**Computed maximum atomic spin moment and maximum gap near the Fermi level for point defects in crystals that contain chlorine**

For 11 point defects in crystals that contain chlorine I calculated maximum atomic spin moment and maximum gap near the Fermi level with r2SCAN. The runs were done in the unnamed code, and the results are in the table. All calculations use structures relaxed previously with PBEsol.

```
crystal,crystal structure,defect,max. spin moment of an atom (μB),max. gap near the Fermi level (eV)
KClO3,P2_1/m,"K vacancy, cell of 39 atoms",0.1,5.8
Cs2AlAgCl6,Fm-3m,"Ag vacancy, cell of 39 atoms",0.1,3.3
LuYCl6,–,"Te-doped, sheet, cell of 32 atoms",0.5,2.6
Sr2CrClO4,Pbcm,"Br-doped, cell of 32 atoms",0.7,2.0
MnH4Cl2O2,C2/m,"Al-doped, cell of 36 atoms",3.9,1.7
K3I2Cl,C2/m,"Cl vacancy, +2.4% biaxial strain in the (11-20) plane, cell of 23 atoms",0.0,3.1
Cd2H2BrClO2,P3m1,11.1% S,0.4,1.8
Ag5PS4Cl2,Amm2,"Sb-doped, cell of 36 atoms",0.2,0.7
K4Br3Cl,Im-3m,"Br vacancy, cell of 31 atoms",0.0,3.9
Cs3Rb3IBr2Cl3,Cmm2,"Cl vacancy (next to 2 Br, 4 Cl, 4 Cs and 4 Rb), cell of 35 atoms",0.0,3.6
Na6MnCl8,Fm-3m,"Cl vacancy (6-fold site), cell of 29 atoms",4.4,2.5
```

There is an inverse tendency between maximum gap near the Fermi level and maximum atomic spin moment. Where the maximum gap near the Fermi level is larger, the maximum atomic spin moment is mostly smaller. The Cl vacancy in Na6MnCl8 goes against this: its maximum gap near the Fermi level is larger than that of Sb-doped Ag5PS4Cl2 (2.5 eV against 0.7 eV), yet its maximum atomic spin moment is larger (4.4 μB against 0.2 μB).